### Table of mean nearest-neighbour distances for crystals that contain carbon

The table below gives the mean nearest-neighbour distances of 10 crystals that contain carbon, as calculated with PBEsol in VASP. Unlike the other columns, the mean atomic mass follows from the formula and not from the calculations.

```
crystal      structure  mean nearest-neighbour distance (Å)  mean atomic mass (u)
CuAg2C3S3N3         Cm                                 1.51                 37.79
Si2SnPbC2         Imm2                                 2.22                 67.68
Hf2NbSiC4         P3m1                                 2.03                 65.75
Si2GeC              Cm                                 2.02                 35.20
SiSn2C3             Cm                                 1.88                 50.26
ZrHf3C4           Cmmm                                 2.31                 84.34
In2Ni6C          Fm-3m                                 2.06                 65.98
Zr2Hf4C5N           Cm                                 2.29                 80.87
ZrSi3Ge3C         Pmm2                                 2.18                 50.67
Sn2Se6C           C222                                 2.25                 80.36
```

A tendency can be seen for the mean nearest-neighbour distance to be larger where the mean atomic mass is higher. This does not hold for CuAg2C3S3N3 and Si2GeC. The mean atomic mass of CuAg2C3S3N3 is higher (37.79 u against 35.20 u), but its mean nearest-neighbour distance is smaller, at 1.51 Å against 2.02 Å.

Some of the crystals here exist only on paper, and calculations of this kind cannot show whether all of them can be made.